Computed mean nearest-neighbour distance and effective electron mass for crystals that contain fluorine

The table lists the mean nearest-neighbour distance and effective electron mass of 9 crystals that contain fluorine, calculated with rev-vdW-DF2 in Quantum ESPRESSO 7.5. Unlike the other columns, the mean atomic mass does not come from the calculations but from the formula.

| crystal | structure | mean atomic mass (u) | mean nearest-neighbour distance (Å) | electron mass (mₑ) |
|---|---|---|---|---|
| TlF | P4/nmm | 111.7 | 2.47 | 0.356 |
| AuBiNF | P3m1 | 109.7 | 2.21 | 0.414 |
| Sn2AsF | Pmn2_1 | 82.8 | 2.51 | 0.193 |
| BaPbF4 | P4/nmm | 70.1 | 2.40 | 0.610 |
| ZrSnF6 | P2/c | 40.5 | 2.10 | 1.396 |
| BrF3 | Cmc2_1 | 34.2 | 1.89 | 1.463 |
| SrBeF4 | Pmmn | 28.8 | 1.69 | 0.567 |
| BeGeF4 | Pnma | 26.3 | 1.62 | 1.043 |
| PF3 | P6_3 | 22.0 | 1.61 | 2.136 |

Crystals with a larger mean nearest-neighbour distance tend to have a smaller effective electron mass. Compare ZrSnF6 and SrBeF4: mean nearest-neighbour distance 2.10 Å and 1.69 Å, effective electron mass 1.396 mₑ and 0.567 mₑ. Despite the larger mean nearest-neighbour distance, ZrSnF6 has the larger effective electron mass. For BeGeF4 and PF3 the mean nearest-neighbour distance nearly matches (1.62 Å, 1.61 Å), while the effective electron mass clearly does not (1.043 mₑ, 2.136 mₑ).